Calculated band gap, volume per atom and formation energy for crystals of space group P6_3mc

Here we look at 8 crystals of space group P6_3mc. The table shows their band gap, volume per atom and formation energy. We calculated these values with PBE+D3(BJ), using GPAW.

\begin{tabular}{lrrr}
\hline
crystal & band gap (eV) & volume per atom (Å³) & formation energy (eV/atom) \\
\hline
CdI2 & 2.2 & 35.401 & -0.879 \\
MgHgSe2 & 0.4 & 27.647 & -0.694 \\
PtS2 & 0.6 & 18.523 & -0.445 \\
SnSe2 & 0.2 & 25.445 & -0.373 \\
TaTe2 & 0.0 & 25.139 & -0.337 \\
LiGaGe & 0.0 & 17.042 & -0.306 \\
ReSeS & 0.0 & 17.767 & -0.267 \\
NbSi2Bi & 0.0 & 25.623 & 0.727 \\
\hline
\end{tabular}

There is a tendency in the table. Crystals with a higher formation energy generally show a smaller band gap. It holds for most crystals, but not necessarily for all. The trend has exceptions, and PtS2 and MgHgSe2 are one example. PtS2 has a higher formation energy than MgHgSe2 (-0.445 eV/atom versus -0.694 eV/atom). Still, the band gap of PtS2 is larger (0.6 eV versus 0.4 eV).